Below are 13 crystals of space group P6_3/mmc with their mean nearest-neighbour distance and density of states near the Fermi level. The values come from r2SCAN+D3(BJ) calculations run in the unnamed code. The mean atomic mass comes from the formula alone, not from the calculations.

```
crystal,mean nearest-neighbour distance (Å),DOS within 0.2 eV of the Fermi level (states/eV per atom),mean atomic mass (u)
W2N3,2.04,0.35,81.9
MoN,2.15,0.35,55.0
VS2,2.35,0.16,38.4
PtS2,2.44,0.61,86.4
NbS2,2.47,0.89,52.3
HfP,2.58,0.25,104.7
Cu3Sn,2.60,0.24,77.3
NbSe2,2.60,0.93,83.6
LiZrTa,2.74,1.38,93.0
Ti2Sn,2.74,0.45,71.5
TaTe2,2.79,0.88,145.4
Ag,2.87,0.26,107.9
BiI,3.17,1.08,167.9
```

The mean atomic mass mostly follows the mean nearest-neighbour distance. A larger mean nearest-neighbour distance usually comes with a higher mean atomic mass. Compare NbS2 with W2N3. With 2.47 Å against 2.04 Å, NbS2 has the larger mean nearest-neighbour distance. Its mean atomic mass, however, is lower, at 52.3 u against 81.9 u. The mean nearest-neighbour distance is largest for BiI, at 3.17 Å, and smallest for W2N3, at 2.04 Å.